# Calculated work function, mean nearest-neighbour distance and surface energy of films with (100) faces

What follows is a table of 11 films with (100) faces. The work function, mean nearest-neighbour distance and surface energy given for each were calculated in Quantum ESPRESSO 7.5 with PBEsol.

| crystal | crystal structure | film | work function (eV) | mean nearest-neighbour distance (Å) | surface energy (J/m²) |
|---|---|---|---|---|---|
| Cd(100) | I4/mmm | 13.4 Å | 4.0 | 2.90 | 0.6 |
| LiZr(100) | P4/nmm | 4.5 Å | 3.3 | 2.95 | 1.3 |
| VS2(100) | rutile | 17.0 Å | 5.8 | 2.25 | 0.5 |
| Nb2C(100) | Pnma | 10.9 Å | 3.4 | 2.14 | 3.4 |
| MgCuP(100) | Pnma | 12.9 Å | 2.5 | 2.42 | 1.0 |
| PtIrSi2(100) | Pmn2_1 | 3.5 Å | 4.7 | 2.36 | 1.7 |
| Zr5CN4(100) | C2/m | 4.7 Å | 3.9 | 2.10 | 3.0 |
| Nb2CN(100) | Imm2 | 7.4 Å | 4.0 | 2.13 | 3.0 |
| TaNbN2(100) | Imm2 | 8.7 Å | 4.9 | 2.10 | 3.6 |
| AlNiCu(100) | I4mm | 7.3 Å | 4.5 | 2.43 | 2.1 |
| NbVSe4(100) | Cmmm | 8.7 Å | 5.1 | 2.43 | 0.4 |

A larger mean nearest-neighbour distance mostly goes together with a lower surface energy in this table, although some crystals depart from this. Compare AlNiCu(100) with VS2(100). The mean nearest-neighbour distance is 2.43 Å for AlNiCu(100) and 2.25 Å for VS2(100), so that of AlNiCu(100) is larger. Even so, the surface energy of AlNiCu(100), 2.1 J/m², is higher than that of VS2(100), 0.5 J/m².